The table lists the calculated formation energy, density and mean nearest-neighbour distance of 12 crystals of space group R-3m that contain nitrogen, obtained with PBEsol in Quantum ESPRESSO 7.5. The mean atomic mass follows from the formula and is not a calculated result.

| crystal | mean atomic mass (u) | formation energy (eV/atom) | density (g/cm³) | mean nearest-neighbour distance (Å) |
|---|---|---|---|---|
| BaCN2 | 44.3 | −0.847 | 3.666 | 1.6267 |
| YSc4N5 | 33.9 | −2.026 | 4.789 | 2.2637 |
| Ti4C3N | 30.2 | −1.206 | 5.144 | 2.1210 |
| Ba10Br4N5Cl | 89.9 | −1.360 | 5.311 | 2.9277 |
| ScGaN2 | 35.7 | −1.109 | 5.765 | 2.1624 |
| ScGaIn2N4 | 50.0 | −0.458 | 7.289 | 2.2254 |
| Nb3V2N5 | 45.1 | −1.175 | 7.719 | 2.1123 |
| ZnSnN2 | 53.0 | 0.155 | 7.894 | 2.2222 |
| Nb6MoN7 | 53.7 | −1.067 | 8.574 | 2.1780 |
| Hf3Ge3N8 | 61.8 | −0.821 | 8.779 | 1.9749 |
| Zr2Hf2TiN5 | 65.7 | −1.947 | 9.787 | 2.2196 |
| Zr3Hf4N7 | 77.5 | −1.965 | 11.142 | 2.2437 |

A higher density mostly goes with a higher mean atomic mass. ZnSnN2 runs against this tendency: its density is higher than that of Ba10Br4N5Cl (7.894 g/cm³ vs. 5.311 g/cm³), but its mean atomic mass is lower (53.0 u vs. 89.9 u). Ba10Br4N5Cl has the heavier atoms but also the larger volume per atom, 28.12 Å³ compared with 11.15 Å³ for ZnSnN2. This is why it is less dense than ZnSnN2.